**Sheets that contain indium, mean nearest-neighbour distance and effective electron mass from calculation**

Calculations with PBEsol in GPAW give the mean nearest-neighbour distance and effective electron mass of the 10 sheets that contain indium shown in the table.

\begin{tabular}{lrr}
\hline
crystal & mean nearest-neighbour distance (Å) & electron mass (mₑ) \\
\hline
Ga4In2Se3S3 & 2.414 & 0.205 \\
GaIn3S4 & 2.447 & 0.237 \\
Ga2In2SeS3 & 2.451 & 0.206 \\
In2SbF & 2.464 & 0.042 \\
In6TeS5 & 2.543 & 0.225 \\
GaIn3Se4 & 2.570 & 0.171 \\
In2SbCl & 2.828 & 0.270 \\
In2SbBr & 2.914 & 0.441 \\
In2SbI & 2.953 & 0.086 \\
InI & 3.165 & 0.211 \\
\hline
\end{tabular}

The largest effective electron mass, 0.441 mₑ, belongs to In2SbBr, the smallest, 0.042 mₑ, to In2SbF. Mean nearest-neighbour distance and effective electron mass are not clearly related in these crystals. The mean nearest-neighbour distance of Ga2In2SeS3 (2.451 Å) is close to that of In2SbF (2.464 Å), while the effective electron mass is 0.206 mₑ and 0.042 mₑ respectively.